### Results for crystals of space group P-4m2 that contain antimony: lattice parameter a and band gap

We calculate the lattice parameter a and band gap of 7 crystals of space group P-4m2 that contain antimony with r2SCAN+D4 in VASP 6.6.1, and the table below gives the results.

| crystal | a (Å) | band gap (eV) |
|---|---|---|
| GaAlSb2 | 4.34 | 0.75 |
| Al2GaInSb4 | 4.41 | 0.81 |
| Ga2SbAs | 4.16 | 0.30 |
| Ga2SbN | 3.65 | 0.00 |
| B2SbP | 3.43 | 0.69 |
| GaBSb2 | 3.98 | 0.00 |
| InAlSb2 | 4.48 | 1.01 |

Of all entries, InAlSb2 shows the largest lattice parameter a (4.48 Å) and B2SbP the smallest lattice parameter a (3.43 Å). In most cases, a larger band gap goes with a larger lattice parameter a. The tendency does not hold for B2SbP and GaBSb2. Although B2SbP has the larger band gap of the two, 0.69 eV against 0.00 eV, its lattice parameter a of 3.43 Å is smaller than the 3.98 Å of GaBSb2. For the remaining crystals the mean lattice parameter a is 3.81 Å, while for the 3 that contain aluminium it is 4.41 Å.